Band gap and formation energy of crystals that contain calcium

Below are band gap and formation energy of 18 crystals that contain calcium. All values were calculated with r2SCAN in VASP.

```
crystal	band gap (eV)	formation energy (eV/atom)
CaClF (P6_3/mmc)	6.236	-3.4435
CaSi2O5 (C2/c)	5.797	-3.1524
Ca4IBr7 (Cm)	4.508	-2.3670
Ca3ZnO4 (P-43m)	2.866	-2.6145
SrCaTi2O6 (I4mm)	2.387	-3.4606
Ca2ScSbO6 (P4/mmm)	2.159	-2.8100
Ca2HfTiO6 (P4/mmm)	2.152	-3.4872
Ca3P2 (P-3m1)	1.673	-1.3059
Ca4CCl4 (I4/mmm)	1.096	-1.7680
Ca2Mg4Bi3P (P3m1)	0.957	-0.7659
Ca3Ag3SbAs2 (P-62m)	0.000	-0.8754
CaNiH3 (cubic perovskite)	0.000	-0.5207
SrCaN (P2/m)	0.000	-0.8018
CaSn (Cmcm)	0.000	-0.7492
Ca4SiGe7 (R3m)	0.000	-0.5379
CaSi (Cmcm)	0.000	-0.6026
Ca3Ag3BiP2 (P-6)	0.000	-0.7516
CaZn2N2 (P2/m)	0.000	-0.3106
```

Crystals with a larger band gap mostly have a lower formation energy. Ca4IBr7 does not fit this trend. Its band gap is larger than that of Ca2HfTiO6 (4.508 eV against 2.152 eV), yet its formation energy is higher (-2.3670 eV/atom against -3.4872 eV/atom). The formation energy is highest for CaZn2N2, at -0.3106 eV/atom, and lowest for Ca2HfTiO6, at -3.4872 eV/atom. Among the 5 crystals that contain oxygen, the mean formation energy is -3.1049 eV/atom. Among the others it is -1.1385 eV/atom.